# Calculated lattice parameter a, density and density of states near the Fermi level for crystals of space group P3m1 that contain nitrogen

Let's start with the table. It holds the lattice parameter a, density and density of states near the Fermi level of 11 crystals of space group P3m1 that contain nitrogen, all computed with PBEsol in GPAW.

```
crystal     a (Å)  density (g/cm³)  DOS within 0.2 eV of the Fermi level (states/eV per atom)
Hf3Al2MoN2  3.139            9.988                                                      0.335
Ti3Al2MoN2  2.970            5.184                                                      0.432
HfTi2CN2    3.087            8.432                                                      0.351
ZrHfNb2N4   3.044            9.695                                                      0.313
InB3As2N2   3.229            5.515                                                      0.065
Ga2AsN      3.591            5.592                                                      0.135
ZrHf2MoN4   3.042           10.925                                                      0.408
NbMoN       3.084            8.827                                                      0.610
HfTiRuN3    3.178           10.145                                                      0.396
Zr3Al2MoN2  3.172            6.165                                                      0.383
Al3AsN2     3.288            3.729                                                      0.192
```

In general, a larger lattice parameter a comes with a lower density of states near the Fermi level in this table, with some exceptions. Not every pair fits. For HfTiRuN3 the lattice parameter a is 3.178 Å and for ZrHfNb2N4 it is 3.044 Å, so HfTiRuN3 is ahead there. Its density of states near the Fermi level, however, is higher: 0.396 states/eV per atom for HfTiRuN3, 0.313 states/eV per atom for ZrHfNb2N4. HfTi2CN2 (3.087 Å) and NbMoN (3.084 Å) are close in lattice parameter a. In density of states near the Fermi level they are clearly apart, at 0.351 states/eV per atom and 0.610 states/eV per atom.